Crystals that contain molybdenum: mean nearest-neighbour distance and density of states near the Fermi level

The numbers in this table are calculated, not measured: mean nearest-neighbour distance and density of states near the Fermi level for 10 crystals that contain molybdenum, from r2SCAN runs in VASP 6.6.1. For the mean atomic mass, the formula is all we need, so it isn't a result of the calculations.

| crystal | mean atomic mass (u) | mean nearest-neighbour distance (Å) | DOS within 0.2 eV of the Fermi level (states/eV per atom) |
|---|---|---|---|
| Ta3NbMo4 (P4/mmm) | 127 | 2.79 | 0.66 |
| Nb2WMo2 (R-3m) | 112 | 2.75 | 0.50 |
| W7Mo (C2/m) | 173 | 2.73 | 0.42 |
| CuRuWMo (Pmm2) | 111 | 2.67 | 0.71 |
| WMo (Ama2) | 140 | 2.60 | 0.37 |
| Al2NiMo (Heusler) | 52 | 2.59 | 0.79 |
| Al2FeCo4Mo (R-3m) | 55 | 2.46 | 0.32 |
| Al4Ni2Ru2Mo (P3m1) | 58 | 2.41 | 0.70 |
| Hf2WMoN4 (C2/m) | 87 | 2.22 | 0.24 |
| MoSi3C4 (P3m1) | 29 | 1.91 | 0.22 |

Roughly speaking, mean nearest-neighbour distance follows mean atomic mass: a higher mean atomic mass mostly goes with a larger mean nearest-neighbour distance. Not every pair follows it. For Hf2WMoN4 the mean atomic mass is 87 u and for Al2NiMo it is 52 u, but the mean nearest-neighbour distance of Hf2WMoN4 (2.22 Å) is smaller than that of Al2NiMo (2.59 Å). Likewise for W7Mo and Ta3NbMo4: with 173 u against 127 u, W7Mo has the higher mean atomic mass, yet W7Mo is the one whose mean nearest-neighbour distance is smaller (2.73 Å vs. 2.79 Å). Ta3NbMo4 comes out with the largest mean nearest-neighbour distance, 2.79 Å. The smallest mean nearest-neighbour distance belongs to MoSi3C4, at 1.91 Å.